Calculated effective electron mass and density of crystals that contain caesium

Below are 10 crystals that contain caesium with their effective electron mass and density. The values come from calculations with PBEsol, run in GPAW 26.7.0.

```
crystal        structure  electron mass (mₑ)  density (g/cm³)
CsRbSnF6           P-3m1                0.64            4.612
CsRbAgBiCl6        F-43m                0.37            4.117
CsBiSe2             R-3m                0.17            6.270
Cs2Pb2Br3Cl3        Fmmm                0.19            4.509
Cs2SnPbI4Br2        Pmmm                0.11            4.666
CsSrBrCl2           P4mm                0.40            3.274
Cs2LiGaCl6          R-3m                0.77            3.578
Cs2SnPbBr4Cl2     I4/mmm                0.14            4.337
Cs4SnPbCl12       P4/mmm                0.66            3.828
Cs3ZnBr5          I4/mcm                0.37            4.209
```

In general, the higher the density, the smaller the effective electron mass. Compare CsRbSnF6 and CsRbAgBiCl6. The density is higher for CsRbSnF6 (4.612 g/cm³) than for CsRbAgBiCl6 (4.117 g/cm³). The effective electron mass is larger for CsRbSnF6 (0.64 mₑ) than for CsRbAgBiCl6 (0.37 mₑ).